Elastic constant C33 and minimum optical phonon frequency calculated for crystals that contain europium

Calculated values of the elastic constant C33 and minimum optical phonon frequency for 11 crystals that contain europium are summarized below. The calculations used SevenNet-0 as implemented in SevenNet.

```
crystal           C33 (GPa)  min. optical phonon at Γ (cm⁻¹)
EuNb2O6 (P4/mmm)      335.5                           −67.61
Sr3EuSi8 (R32)         85.9                            25.15
EuSnAsN (P3m1)        128.7                            33.94
EuPbTe2 (R-3m)         50.7                            41.52
EuAlGa3 (I4mm)         80.3                            46.37
Eu2TeSe (R-3m)         58.8                            61.91
Eu2SeO (R-3m)          96.7                            62.56
EuZn2AsP (P3m1)        87.8                            65.97
EuFe2AsP (I4mm)        60.3                            76.25
EuZrS2F2 (P4mm)       192.7                            81.86
SrEuNF (R3m)           97.1                            84.34
```

Within this table, the elastic constant C33 and the minimum optical phonon frequency show no clear relation. Of all entries, EuNb2O6 shows the highest elastic constant C33 and EuPbTe2 the lowest, at 335.5 GPa and 50.7 GPa respectively. The table reports imaginary phonon frequencies as negative values. Any such value implies that the structure is unstable in its present form.